**Crystals of four elements and their elastic constant C33 and volume per atom**

In this section we compare 12 crystals of four elements. With MACE-MPA-0+D3(BJ) in MACE, we calculate their elastic constant C33 and volume per atom, which the table lists.

```
crystal      structure  C33 (GPa)  volume per atom (Å³)
La2TiBiO6           R3       72.4                16.014
AlGaIn3As5         R3m      114.2                26.247
Al5SbAs2P2         R3m      151.1                22.576
Y2AlIn2N5         R-3m      343.5                12.462
ScNbSi2O8        I-4m2      452.5                10.657
Zn3Cd2HgTe6       P3m1       86.1                31.809
CuSiPS             R3m      167.5                17.280
GaIn3Bi2As2      P-4m2       65.4                31.661
Y2GaInO6         P-6m2      231.7                13.512
ScAlB2N4         P-42m      413.4                 8.765
Zn2Cd2Te3Se        R3m       82.5                30.279
GaIn3As2P2       P-4m2       96.0                25.732
```

The elastic constant C33 ranges from 65.4 GPa for GaIn3Bi2As2 up to 452.5 GPa for ScNbSi2O8. Most crystals follow one pattern here: the larger the volume per atom, the lower the elastic constant C33. AlGaIn3As5 does not follow this trend. Its volume per atom is larger than that of La2TiBiO6 (26.247 Å³ against 16.014 Å³), but its elastic constant C33 is higher (114.2 GPa against 72.4 GPa).